## Worked example with films that contain zirconium: mean nearest-neighbour distance and surface energy

In this example, SevenNet 0.13.0 and SevenNet-l3i5 were used to calculate the mean nearest-neighbour distance and surface energy for 9 films that contain zirconium, and the results are collected in the table below.

| crystal | crystal structure | film | mean nearest-neighbour distance (Å) | surface energy (J/m²) |
|---|---|---|---|---|
| ZrRu(110) | CsCl type | 6.9 Å | 2.74 | 1.8 |
| ZrTi2(11-20) | P-6m2 | 4.7 Å | 2.73 | 1.1 |
| ZrSe2(100) | Pca2_1 | 10.0 Å | 2.61 | 0.7 |
| ZrPtSi(010) | Pnma | 3.9 Å | 2.55 | 1.8 |
| ZrTa2C3(001) | Immm | 19.3 Å | 2.22 | 3.0 |
| ZrHfN(100) | Pmn2_1 | 8.2 Å | 2.16 | 1.3 |
| ZrHfO4(010) | Pmmn | 5.4 Å | 2.08 | 1.6 |
| Zr3C2(0001) | R-3c | 5.4 Å | 2.02 | 1.6 |
| ZrSiC2(11-20) | R3m | 8.2 Å | 1.95 | 0.9 |

It is worth checking whether mean nearest-neighbour distance and surface energy are related. For these crystals, no clear link can be seen. Looking down the column, ZrRu(110) has the largest mean nearest-neighbour distance in the table (2.74 Å), while ZrSiC2(11-20) has the smallest (1.95 Å).